This table holds elastic constant C44 and band gap of 7 crystals that contain zirconium. Each value is a WC result from SIESTA.

| crystal | structure | C44 (GPa) | band gap (eV) |
|---|---|---|---|
| ZrZnCu2 | Heusler | 98.69 | 0.00 |
| ZrC | zinc blende | 52.87 | 0.40 |
| Li2ZrF6 | P-31m | 50.60 | 6.73 |
| ZrAs | P6_3/mmc | 119.01 | 0.00 |
| MgZrN2 | R-3m | 100.80 | 1.02 |
| ZrC | rock salt | 158.17 | 0.00 |
| ZrRuTe | half-Heusler | 61.78 | 1.04 |

Crystals with a higher elastic constant C44 mostly have a smaller band gap. The tendency does not always hold. For MgZrN2, the elastic constant C44 is higher than for ZrZnCu2 (100.80 GPa against 98.69 GPa), and still its band gap is larger (1.02 eV against 0.00 eV). ZrC (rock salt) has the highest elastic constant C44 in the table, 158.17 GPa. Li2ZrF6 has the lowest, 50.60 GPa.